For 19 crystals that contain chlorine, the band gap, effective hole mass, volume per atom and density were computed at the optB88-vdW level with CP2K. The results are collected in the table.

```
crystal             structure  band gap (eV)  hole mass (mₑ)  volume per atom (Å³)  density (g/cm³)
CaGeCl4                P4/nmm          3.059           1.276                24.471             2.88
LiCuCl2                P4/mmm          0.295           0.892                16.970             3.46
Sr2PCl                   R-3m          1.475           0.713                30.064             3.34
Ti3Br4Cl2F6              C2/m          0.568           1.420                24.040             2.98
CsPbCl3      cubic perovskite          2.141           0.213                36.800             4.03
KLiSn4Cl10               I422          2.855           1.264                26.957             3.37
CsSnICl2               P4/mmm          0.646           0.092                40.157             3.72
ScInAsCl                  R3m          1.405           1.246                30.065             3.73
KInBrCl                  Amm2          1.674           0.404                31.678             3.53
AlCl3                    C2/m          4.994           1.509                22.137             2.50
Na2YAuCl6               Fm-3m          1.801           0.789                29.552             3.06
CdGe2Cl6                P-3m1          2.580           2.326                25.684             3.38
Ca2PCl                   R-3m          1.728           0.730                25.420             2.39
CsSnI2Cl               P4/mmm          0.599           0.074                44.734             4.02
CsGeCl3      cubic perovskite          1.089           0.112                29.864             3.47
Cd3Cl4F2               I4/mmm          2.470           0.860                27.936             3.41
AlInAsCl                  R3m          1.181           0.831                29.557             3.54
SrGeCl4                P4/nmm          3.097           1.555                25.614             3.26
TaSbCl8                  Cmmm          1.268           1.116                27.294             3.57
```

Crystals with a larger effective hole mass tend to have a smaller volume per atom. Against this trend, the volume per atom of ScInAsCl (30.065 Å³) is larger than that of Ca2PCl (25.420 Å³), even though the effective hole mass of ScInAsCl (1.246 mₑ) is larger than that of Ca2PCl (0.730 mₑ). The largest effective hole mass in the table is found for CdGe2Cl6 (2.326 mₑ), the smallest for CsSnI2Cl (0.074 mₑ).